Calculations with LDA in GPAW 26.7.0 gave the maximum atomic spin moment and maximum gap near the Fermi level of 7 point defects in crystals that contain oxygen. The table below shows the results. The crystal structures had been relaxed with r2SCAN before these calculations.

\begin{tabular}{lrrrr}
\hline
crystal & crystal structure & defect & max. spin moment of an atom (μB) & max. gap near the Fermi level (eV) \\
\hline
Si2N2O & Cmc2\_1 & Sb-doped, cell of 30 atoms & 0.2 & 2.5 \\
Sn2SeO3 & R-3m & As-doped, cell of 24 atoms & 0.2 & 0.8 \\
GaCuO2 & Pna2\_1 & Pb-doped, cell of 32 atoms & 0.3 & 0.6 \\
ZrTiPb2O6 & Pmm2 & 8.33\% F & 0.5 & 2.4 \\
Mg5ZnO6 & C2/m & 20\% Cu & 0.6 & 1.6 \\
Rb2MoO4 & C2/m & Cl-doped, cell of 28 atoms & 0.6 & 3.3 \\
BSbO4 & I-4 & Sb vacancy, cell of 23 atoms & 0.7 & 1.6 \\
\hline
\end{tabular}

Of the crystals in the table, Cl-doped Rb2MoO4 has the largest maximum gap near the Fermi level, at 3.3 eV. Pb-doped GaCuO2 has the smallest, at 0.6 eV. Knowing the maximum gap near the Fermi level of a crystal in this table says little about its maximum atomic spin moment.